A comparison of density of states near the Fermi level and formation energy among crystals that contain antimony

The following table summarises calculated density of states near the Fermi level and formation energy for 14 crystals that contain antimony, obtained with PBEsol in the unnamed code.

| crystal | structure | DOS within 0.2 eV of the Fermi level (states/eV per atom) | formation energy (eV/atom) |
|---|---|---|---|
| Y2AlRe2Sb | Amm2 | 0.70 | -0.2643 |
| Ni4CuSn2Sb | I4/mmm | 0.64 | 0.2078 |
| YInPt2Sb | P4/nmm | 0.61 | -0.6110 |
| Ni4CuAgSb2 | Pm | 0.60 | -0.0279 |
| In2Au3Sb5 | R3m | 0.59 | 0.1165 |
| Ag3Rh3Sb2 | P4mm | 0.57 | -0.0602 |
| Ni2SbAs | P-6m2 | 0.52 | -0.2873 |
| GaGeSbTe4 | I-4m2 | 0.49 | -0.0271 |
| In2B3Sb5 | R3m | 0.44 | 0.3874 |
| Zr2TaSbN4 | P-6m2 | 0.39 | -0.9901 |
| NiCu2Sb | Heusler | 0.35 | 0.1364 |
| Au3Sb | Pmmn | 0.33 | 0.0427 |
| Mg6CuSb | Amm2 | 0.32 | -0.0241 |
| Hg2Ge2Sb3P | C2 | 0.05 | 0.0886 |

- Of the crystals listed, Y2AlRe2Sb has the highest density of states near the Fermi level (0.70 states/eV per atom), while the lowest density of states near the Fermi level belongs to Hg2Ge2Sb3P (0.05 states/eV per atom).
- No clear relation between the density of states near the Fermi level and the formation energy is apparent in this table.
- Comparing YInPt2Sb with Ni4CuAgSb2 is instructive here: their density of states near the Fermi level differs only slightly, 0.61 states/eV per atom against 0.60 states/eV per atom, while their formation energy is clearly different, -0.6110 eV/atom against -0.0279 eV/atom.